Using TASK in GPAW, we calculated the minimum direct gap and effective electron mass of 11 crystals of four elements, and the results are collected in the table below. The crystal structures had already been relaxed with PBE before these calculations were made. The mean atomic mass in the table is not a calculated result, but follows directly from each formula.

```
crystal	mean atomic mass (u)	minimum direct gap (eV)	electron mass (mₑ)
ZnHgTeSe (R3m)	118.1	0.4	0.065
CaHgSnSe3 (P-6)	99.4	1.7	1.281
CaHgGeSe3 (P-6)	91.7	2.0	1.625
ZnPbTeSe (R3m)	119.8	2.2	0.546
CaCdAsI (Pmm2)	88.6	2.5	0.270
CaZnAsI (Pmm2)	76.8	2.9	0.267
CaMgAsI (Pmm2)	66.6	3.1	0.337
BaCaTi2O6 (Imm2)	36.9	3.3	1.003
CaSn2PbO6 (P4/mmm)	58.1	3.7	0.266
ZrHfPb2O6 (P4mm)	78.0	3.7	0.359
Zr2HfTiO8 (I-42m)	44.7	4.4	3.233
```

The mean atomic mass and the minimum direct gap pull in opposite directions for most of these crystals, a higher mean atomic mass generally coming with a smaller minimum direct gap. The trend is not without exceptions. The mean atomic mass of ZnPbTeSe is higher than that of CaHgSnSe3, 119.8 u compared with 99.4 u, but the minimum direct gap of ZnPbTeSe is larger: 2.2 eV against 1.7 eV. A similar mean atomic mass need not mean a similar minimum direct gap. ZnHgTeSe and ZnPbTeSe are all but level on mean atomic mass, at 118.1 u and 119.8 u, but their minimum direct gap comes to 0.4 eV and 2.2 eV respectively.